The change in volume per atom, density of states near the Fermi level, distance to the site's neighbours and substitution energy given below for 9 zirconium-doped crystals come from calculations with PBE in VASP.

```json
[
  {"crystal": "HfOs", "crystal structure": "R-3m", "defect": "Zr-doped, +2% biaxial strain in the (111) plane, cell of 32 atoms", "change in volume (%)": 0.085, "DOS within 0.4 eV of the Fermi level (states/eV per atom)": 0.167, "mean distance to neighbours (Å)": 2.85, "substitution energy (eV)": 0.263},
  {"crystal": "TaNbN2", "crystal structure": "Pmma", "defect": "Zr-doped, cell of 32 atoms", "change in volume (%)": 0.677, "DOS within 0.4 eV of the Fermi level (states/eV per atom)": 0.223, "mean distance to neighbours (Å)": 2.26, "substitution energy (eV)": -0.970},
  {"crystal": "Hf3TaC2N2", "crystal structure": "R-3m", "defect": "Zr-doped, cell of 32 atoms", "change in volume (%)": 0.230, "DOS within 0.4 eV of the Fermi level (states/eV per atom)": 0.285, "mean distance to neighbours (Å)": 2.30, "substitution energy (eV)": 0.011},
  {"crystal": "HfNb3C4", "crystal structure": "R-3m", "defect": "Zr-doped, cell of 32 atoms", "change in volume (%)": 0.244, "DOS within 0.4 eV of the Fermi level (states/eV per atom)": 0.336, "mean distance to neighbours (Å)": 2.31, "substitution energy (eV)": 0.195},
  {"crystal": "YGa5Co", "crystal structure": "P4/mmm", "defect": "Zr-doped, cell of 28 atoms", "change in volume (%)": -1.765, "DOS within 0.4 eV of the Fermi level (states/eV per atom)": 0.350, "mean distance to neighbours (Å)": 2.94, "substitution energy (eV)": 0.317},
  {"crystal": "HfNi3", "crystal structure": "P6_3/mmc", "defect": "Zr-doped, cell of 24 atoms", "change in volume (%)": 0.331, "DOS within 0.4 eV of the Fermi level (states/eV per atom)": 0.382, "mean distance to neighbours (Å)": 2.67, "substitution energy (eV)": 0.197},
  {"crystal": "TiSi", "crystal structure": "Pnma", "defect": "Zr-doped, cell of 32 atoms", "change in volume (%)": 1.337, "DOS within 0.4 eV of the Fermi level (states/eV per atom)": 0.420, "mean distance to neighbours (Å)": 2.69, "substitution energy (eV)": -0.076},
  {"crystal": "Hf2Cu", "crystal structure": "I4/mmm", "defect": "Zr-doped, cell of 27 atoms", "change in volume (%)": 0.206, "DOS within 0.4 eV of the Fermi level (states/eV per atom)": 0.598, "mean distance to neighbours (Å)": 3.05, "substitution energy (eV)": 0.033},
  {"crystal": "TiAu", "crystal structure": "P4/nmm", "defect": "Zr-doped, cell of 32 atoms", "change in volume (%)": 1.188, "DOS within 0.4 eV of the Fermi level (states/eV per atom)": 0.626, "mean distance to neighbours (Å)": 3.05, "substitution energy (eV)": -0.055}
]
```

As a rule, though not in every case, the crystals with a larger change in volume per atom are those with a lower substitution energy. Zr-doped HfNi3 and Zr-doped Hf3TaC2N2 go against this tendency: with a change in volume per atom of 0.331 %, Zr-doped HfNi3 exceeds Zr-doped Hf3TaC2N2 (0.230 %) in this respect, yet its substitution energy, 0.197 eV, is higher than that of Zr-doped Hf3TaC2N2, 0.011 eV. The 5 crystals that contain hafnium have a mean substitution energy of 0.140 eV, compared with -0.196 eV for the others.

Defect energies are given for neutral defects, with the pure elements as the source and sink of atoms.